This report covers 10 single layers. Their band gap, ionisation energy and mean nearest-neighbour distance were obtained from r2SCAN+D4 calculations carried out in VASP and are given in the following table.

```
crystal   band gap (eV)  ionisation energy (eV)  mean nearest-neighbour distance (Å)
BeCl2             6.572                    8.01                                 2.26
CdCl2             4.674                    8.36                                 2.65
InS               2.300                    6.63                                 2.52
As                1.946                    5.68                                 2.48
InTe              1.940                    5.67                                 2.82
Na2O              1.336                    2.62                                 2.28
Sb2TeSe2          1.033                    5.62                                 2.87
Cs2O              0.914                    1.69                                 2.86
Sb2Te3            0.910                    5.09                                 3.03
GaAs              0.712                    5.39                                 2.33
```

On the whole, ionisation energy and band gap move in the same direction across the table, although individual crystals depart from this. GaAs and Na2O form an exception: the higher ionisation energy belongs to GaAs (5.39 eV, compared with 2.62 eV), whereas its band gap (0.712 eV) is smaller than that of Na2O (1.336 eV). Among all entries, the band gap is largest for BeCl2, with 6.572 eV, and smallest for GaAs, with 0.712 eV.